# Crystals of three elements: densities of states near the Fermi level

Below you'll find densities of states near the Fermi level of 12 crystals of three elements, as calculated with rVV10 in VASP. All calculations start from structures already relaxed with r2SCAN. Mean atomic masses are taken from the formulas rather than calculated.

```
crystal   structure  DOS within 0.2 eV of the Fermi level (states/eV per atom)  mean atomic mass (u)
CaAuSb       P6_3mc                                                      0.087                   120
Cd4As2Se      P-6m2                                                      0.096                    97
Ga4Sb3As       P3m1                                                      0.043                    90
Zn4As2Se      P-6m2                                                      0.081                    70
Cu4As2Se      P-6m2                                                      0.594                    69
La2NiO4      I4/mmm                                                      0.228                    57
Nb3CN2         Immm                                                      0.372                    53
Zr5C2N3        R-3m                                                      0.254                    52
Cu3PS4           Pm                                                      0.401                    44
Zr2Ti3N5       C2/m                                                      0.423                    40
Ti2NbN3      I4/mmm                                                      0.449                    38
TiCoN2         P3m1                                                      0.508                    34
```

In general, a higher mean atomic mass goes with a lower density of states near the Fermi level in this table. Compare Cu4As2Se with Cu3PS4: Cu4As2Se has the higher mean atomic mass, 69 u against 44 u, while its density of states near the Fermi level of 0.594 states/eV per atom is higher than the 0.401 states/eV per atom of Cu3PS4. Splitting the table, the 3 crystals that contain titanium average 0.460 states/eV per atom in density of states near the Fermi level, and the others 0.240 states/eV per atom.